The Young's modulus and volume per atom of crystals of four elements

Calculations with PBEsol in the unnamed code yield the Young's modulus and volume per atom of the 10 crystals of four elements in the table.

| crystal | Young's modulus (GPa) | volume per atom (Å³) |
|---|---|---|
| TaWMo2N4 (Amm2) | 490.4 | 10.13 |
| Nb3AgPtW3 (Pmmm) | 167.5 | 16.34 |
| Cs4HfGeCl12 (R-3m) | 15.3 | 30.20 |
| Sc2PdPtSb2 (P-4m2) | 142.4 | 20.86 |
| ZrNbCN (I4_1md) | 448.4 | 11.48 |
| ZnAg2SnS4 (I-4) | 51.1 | 22.27 |
| PtIrSiGe (Pmc2_1) | 239.5 | 15.11 |
| Hg5Te2Se2S (R3m) | 37.2 | 30.30 |
| Ba2TaRuO6 (P4/mmm) | 252.1 | 13.10 |
| Be2AlCuS4 (I-42m) | 125.0 | 16.06 |

The Young's modulus of TaWMo2N4, 490.4 GPa, is the highest in the table, and that of Cs4HfGeCl12, 15.3 GPa, is the lowest. A higher Young's modulus mostly goes with a smaller volume per atom. An exception is Nb3AgPtW3: its Young's modulus is higher than that of Be2AlCuS4 (167.5 GPa against 125.0 GPa), yet its volume per atom is larger (16.34 Å³ against 16.06 Å³). A mean Young's modulus of 71.1 GPa holds for the 3 crystals that contain sulfur, and one of 250.8 GPa for the others.